Computed formation energy, density and mean nearest-neighbour distance of selected crystals that contain boron

Below are the formation energy, density and mean nearest-neighbour distance of 9 crystals that contain boron. They were calculated, not measured. The method was SevenNet-l3i5, and the program was SevenNet 0.13.0. The column of mean atomic mass was not calculated. It is derived from each formula.

| crystal | mean atomic mass (u) | formation energy (eV/atom) | density (g/cm³) | mean nearest-neighbour distance (Å) |
|---|---|---|---|---|
| Ru2BSb (P2_1) | 83.7 | 0.023 | 9.075 | 2.281 |
| GaBSbN (R3m) | 54.1 | 0.015 | 5.944 | 1.817 |
| Mn2GaB (Pmn2_1) | 47.6 | -0.088 | 7.208 | 2.106 |
| NiB (Cmcm) | 34.8 | -0.260 | 7.182 | 1.936 |
| MnCoNi2B4 (Pm) | 34.3 | -0.330 | 7.010 | 1.950 |
| Al2GaBP4 (Cm) | 32.3 | -0.375 | 2.976 | 2.155 |
| LuAlB4 (Cmmm) | 40.9 | -0.508 | 6.872 | 1.966 |
| AlB5N6 (P31m) | 13.8 | -1.106 | 3.432 | 1.600 |
| BN (zinc blende) | 12.4 | -1.245 | 3.481 | 1.567 |

- The formation energy ranges from -1.245 eV/atom for BN to 0.023 eV/atom for Ru2BSb.
- The formation energy and the mean atomic mass tend to rise together. This holds for most, though not necessarily all, entries.
- MnCoNi2B4 does not fit this pattern when set beside LuAlB4. Its formation energy is higher, -0.330 eV/atom against -0.508 eV/atom. Its mean atomic mass is lower, 34.3 u against 40.9 u.
- Split the table into the 3 crystals that contain nitrogen and the others. The mean formation energy is -0.779 eV/atom in the first group. It is -0.256 eV/atom in the second.